Below are the ionisation energy and minimum direct gap for 13 sheets that contain lead. All values were calculated with rev-vdW-DF2 using VASP.

\begin{tabular}{lrrr}
\hline
crystal & form & ionisation energy (eV) & minimum direct gap (eV) \\
\hline
GePbS3 & single layer & 6.1 & 2.2 \\
PbO & 5 layers & 4.4 & 2.0 \\
ZrPbBr6 & 3 layers & 7.0 & 2.6 \\
HgPbTe2 & single layer & 5.4 & 0.5 \\
PbBr2 & turned 180°, Br over a deeper Br & 7.1 & 2.7 \\
GePbPBr & 2 layers & 5.4 & 1.0 \\
PbBi2Se4 & single layer & 6.1 & 1.2 \\
PbBi2Te4 & 2 layers & 5.2 & 0.6 \\
SnPbCl2O2 & 2 layers & 7.2 & 2.5 \\
PbCl2 & parallel, Cl over Pb & 7.5 & 3.2 \\
PbSb2Te4 & parallel, Te over a deeper Te & 5.0 & 0.4 \\
PbSe & 2 layers & 4.6 & 1.1 \\
Pb3SO6 & 2 layers & 6.7 & 2.9 \\
\hline
\end{tabular}

A higher ionisation energy mostly goes with a larger minimum direct gap in this table. The tendency does not hold for HgPbTe2 and PbO: HgPbTe2 has the higher ionisation energy, 5.4 eV against 4.4 eV, but a smaller minimum direct gap, 0.5 eV against 2.0 eV. For the ionisation energy, the extremes are PbCl2 at 7.5 eV and PbO at 4.4 eV.